**Table of formation energy, maximum atomic spin moment and mean nearest-neighbour distance for crystals of space group P4mm**

The table lists formation energy, maximum atomic spin moment and mean nearest-neighbour distance for 18 crystals of space group P4mm. All values are calculated with PBEsol in VASP.

| crystal | formation energy (eV/atom) | max. spin moment of an atom (μB) | mean nearest-neighbour distance (Å) |
|---|---|---|---|
| SmYAu2Bi4 | -0.588 | 5.4 | 3.10 |
| Mn2Ni3Pt3 | -0.197 | 3.5 | 2.54 |
| BaYFeCuO5 | -2.192 | 3.5 | 2.06 |
| MnNi3Pt4 | -0.119 | 3.4 | 2.57 |
| MnCoNiPt | -0.016 | 3.3 | 2.51 |
| Mn3Ir3Sn2 | 0.033 | 2.9 | 2.66 |
| Fe2NiPt | -0.090 | 2.8 | 2.53 |
| MnFe2Co | 0.030 | 2.5 | 2.41 |
| Fe3Ag3Sb2 | 0.135 | 2.5 | 2.65 |
| MnFeCoNi | 0.003 | 2.2 | 2.41 |
| Mn3GaCo3Si | -0.203 | 2.0 | 2.39 |
| Fe4AsP | -0.317 | 1.9 | 2.25 |
| CoNiCu2 | 0.047 | 1.6 | 2.44 |
| Co8Sb3As | 0.013 | 1.1 | 2.45 |
| Fe2Cu2AsP | -0.065 | 1.0 | 2.26 |
| Ta5Co11 | -0.163 | 0.8 | 2.54 |
| Ti2V2Mn2FeCo | -0.336 | 0.5 | 2.47 |
| Ba2CoNiTe4 | -0.884 | 0.0 | 2.76 |

SmYAu2Bi4 has the largest maximum atomic spin moment (5.4 μB), and Ba2CoNiTe4 has the smallest maximum atomic spin moment (0.0 μB). In this table, maximum atomic spin moment does not follow mean nearest-neighbour distance in any clear way. 9 crystals contain cobalt. Their mean maximum atomic spin moment is 1.6 μB, that of the others 3.0 μB.

Not all crystals listed here are necessarily possible to make. Some exist only on paper, and calculations like these do not settle the question.